# Results: electron affinity, surface energy, mean nearest-neighbour distance and minimum direct gap for films with (11-20) faces

For 10 films with (11-20) faces I calculated the electron affinity, surface energy, mean nearest-neighbour distance and minimum direct gap with PBE, using Quantum ESPRESSO 7.5. The results are in the table.

```
crystal            crystal structure    film  electron affinity (eV)  surface energy (J/m²)  mean nearest-neighbour distance (Å)  minimum direct gap (eV)
CdPbSeS(11-20)                  P3m1   4.1 Å                     4.4                    0.2                                 2.72                    1.526
Sn5Se3S2(11-20)                 R-3m   6.3 Å                     4.1                    0.4                                 2.70                    0.428
ZnCdTe2(11-20)                   R3m   9.0 Å                     3.8                    0.2                                 2.69                    1.514
Li2HfF6(11-20)                 P-31m  10.1 Å                     2.8                    0.8                                 1.93                    4.778
GaAlN2(11-20)                   P3m1   9.5 Å                     3.6                    1.9                                 1.88                    2.234
CaZrBi2(11-20)                  R-3m   4.3 Å                     3.7                    0.6                                 2.98                    0.758
Zn5TeSe2S2(11-20)                R3m   4.0 Å                     3.2                    0.2                                 2.34                    2.660
Sc2AlInN4(11-20)                P3m1   8.7 Å                     3.0                    1.3                                 1.99                    1.418
ZnCd2SeS2(11-20)                P3m1   4.1 Å                     3.8                    0.3                                 2.40                    2.143
BN(11-20)                   wurtzite   3.8 Å                     4.0                    2.5                                 1.46                    2.733
```

As a rule in this table, a larger minimum direct gap goes together with a smaller mean nearest-neighbour distance. One pair that does not fit is CdPbSeS(11-20) (minimum direct gap 1.526 eV, mean nearest-neighbour distance 2.72 Å) and Sc2AlInN4(11-20) (minimum direct gap 1.418 eV, mean nearest-neighbour distance 1.99 Å). The minimum direct gap of CdPbSeS(11-20) is larger, and still its mean nearest-neighbour distance is larger. Of all entries, CaZrBi2(11-20) comes out with the largest mean nearest-neighbour distance (2.98 Å). The smallest mean nearest-neighbour distance is that of BN(11-20), at 1.46 Å.